Maximum atomic spin moment and band gap of sheets that contain nickel

Below are 8 sheets that contain nickel with their maximum atomic spin moment and band gap. The values come from PBE calculations run in FLEUR MaX-R8.1. The structures were relaxed with a different method, PBEsol, before these calculations.

| crystal | max. spin moment of an atom (μB) | band gap (eV) |
|---|---|---|
| NiSnBr4 | 1.411 | 0.49 |
| CdNi2Cl6 | 1.473 | 1.32 |
| MnNi2Cl6 | 4.478 | 0.69 |
| NiBr2 | 1.389 | 0.75 |
| NiCl2 | 1.465 | 1.12 |
| NiI2 | 1.248 | 0.25 |
| CoNiBr4 | 2.407 | 0.00 |
| NiIBr | 1.310 | 0.28 |

Among these crystals, MnNi2Cl6 has the largest maximum atomic spin moment (4.478 μB) and NiI2 the smallest maximum atomic spin moment (1.248 μB). Sorted by band gap, the crystals show no orderly pattern in their maximum atomic spin moments.